# Crystals of space group Cmmm that contain copper: volume per atom and density

Here we list volume per atom and density for 8 crystals of space group Cmmm that contain copper. The calculations used PBEsol and were run in CP2K 2026.2. The column for mean atomic mass is taken from the formula. No calculation was needed for it.

```
crystal      mean atomic mass (u)  volume per atom (Å³)  density (g/cm³)
CoCu3                        62.4                 11.27             9.20
NiCu3                        62.3                 11.29             9.17
Cu3Ir                        95.7                 12.59            12.62
BaCuO2                       58.2                 15.51             6.23
Al8CoCuRh2                   45.3                 16.13             4.67
Al8CoCuPtRh                  53.0                 16.33             5.39
Al8CoCuPt2                   60.7                 16.51             6.10
In3Ni2Cu                     87.6                 17.29             8.41
```

- Sorting by mean atomic mass roughly sorts by density too. Crystals with a higher mean atomic mass mostly have a higher density.
- One exception is Al8CoCuPt2. It has a higher mean atomic mass than BaCuO2 (60.7 u against 58.2 u), but its density is lower (6.10 g/cm³ against 6.23 g/cm³).
- Density equals mean atomic mass over volume per atom. If the mass is in u and the volume in Å³, the factor 1.6605 gives g/cm³.
- For the 3 crystals that contain aluminium, the density averages 5.39 g/cm³. For the remaining crystals it averages 9.13 g/cm³.
- The highest density belongs to Cu3Ir (12.62 g/cm³). The lowest density belongs to Al8CoCuRh2 (4.67 g/cm³).